Collected here are 14 crystals that contain aluminium together with their band gaps, as calculated in VASP with mBJ. All structures had been relaxed with PBEsol before the properties were calculated with a different method. The mean atomic mass needs no calculation of the crystal, since it follows from the formula alone.

```
crystal,band gap (eV),mean atomic mass (u)
AlBSbP (I2_12_12_1),0.8,48
GaAlSb2 (P-4m2),1.1,85
Al3GaSb4 (Pm),1.1,80
AlGa3In2As6 (Cm),1.2,76
ScAlN2 (I4_1/amd),1.9,25
Sc2AlInN4 (Pmm2),2.1,36
Al2GaInP4 (Cm),2.1,45
Ta2AlRhO8 (Imm2),2.3,52
Sc2AlIn2N5 (Imm2),2.3,42
AlIn3O6 (Cm),2.9,47
MgAl4HgO8 (F-43m),3.8,33
SrAlInO4 (R3m),3.8,42
ScAlGaInO6 (R3),5.0,35
Al2SiO5 (Cmcm),7.6,20
```

Crystals with a larger band gap tend to have a lower mean atomic mass. Not every pair fits, however. Compared with ScAlN2, AlIn3O6 has the larger band gap, 2.9 eV against 1.9 eV, and still its mean atomic mass of 47 u is higher than the 25 u of ScAlN2. The band gap ranges from 0.8 eV for AlBSbP up to 7.6 eV for Al2SiO5.